Calculated mean nearest-neighbour distance and band gap of sheets that contain selenium

The mean nearest-neighbour distance and band gap given here for 6 sheets that contain selenium are calculated values (BLYP+D3(BJ), SIESTA).

```
crystal               form  mean nearest-neighbour distance (Å)  band gap (eV)
Al4TeSeS2     single layer                               2.4482          1.627
In2SeS            3 layers                               2.6384          0.670
AlSe              4 layers                               2.4744          1.338
Al2Ga2TeSeS2  single layer                               2.4388          1.489
GaInSe2           2 layers                               2.5978          0.825
Ga4TeSeS2     single layer                               2.4728          1.350
```

With some exceptions, the crystals with a larger band gap are those with a smaller mean nearest-neighbour distance. Although the band gap of Al4TeSeS2 (1.627 eV) is larger than that of Al2Ga2TeSeS2 (1.489 eV), the mean nearest-neighbour distance of Al4TeSeS2 (2.4482 Å) is larger than that of Al2Ga2TeSeS2 (2.4388 Å).